### Calculated density and volume per atom of crystals that contain platinum

The following table contains the density and volume per atom of 17 crystals that contain platinum. These values were obtained by calculation with EAM, run in LAMMPS 22 Jul 2025. The mean atomic mass did not come from the calculations. It was obtained directly from the formula of each crystal.

| crystal | structure | density (g/cm³) | mean atomic mass (u) | volume per atom (Å³) |
|---|---|---|---|---|
| Au3Pt3WMo | I4mm | 18.203 | 182.0 | 16.602 |
| Au2PdPt | P-6m2 | 18.060 | 173.9 | 15.986 |
| Ag2Au3Pt5 | P1 | 18.924 | 178.2 | 15.637 |
| Pt2Mo | Immm | 17.473 | 162.0 | 15.400 |
| CuPtMo2 | Pmm2 | 12.363 | 112.6 | 15.128 |
| PdPt3 | P4/mmm | 19.246 | 172.9 | 14.919 |
| CuPt3 | P-6m2 | 19.231 | 162.2 | 14.005 |
| CoPt3 | Cu3Au type | 19.171 | 161.0 | 13.949 |
| CuPt3 | Cu3Au type | 19.357 | 162.2 | 13.915 |
| FeCo3Pt3Mo | Pmm2 | 14.560 | 114.2 | 13.027 |
| FeCuPt2 | P4/mmm | 16.483 | 127.4 | 12.834 |
| FeNi3Pt4 | P4mm | 16.571 | 126.5 | 12.680 |
| Cu9Au2Pt | P-3m1 | 12.727 | 96.7 | 12.623 |
| Co2NiCuPt2 | Pmn2_1 | 14.456 | 105.0 | 12.067 |
| Ni2Pt | P2/m | 14.586 | 104.2 | 11.858 |
| Ni2Pt | I4/mmm | 14.615 | 104.2 | 11.834 |
| Ni3Pt | Cmmm | 13.414 | 92.8 | 11.487 |

On the whole, where the mean atomic mass was higher, the volume per atom was larger too. One exception was CuPt3 (Cu3Au type), whose mean atomic mass of 162.2 u was higher than the 112.6 u of CuPtMo2, while its volume per atom, 13.915 Å³, was smaller than that of CuPtMo2, 15.128 Å³. The largest volume per atom in the table was that of Au3Pt3WMo (16.602 Å³), and the smallest was that of Ni3Pt (11.487 Å³). For the 5 crystals in the table that contain nickel, the volume per atom averaged 11.985 Å³. The remaining crystals averaged 14.502 Å³.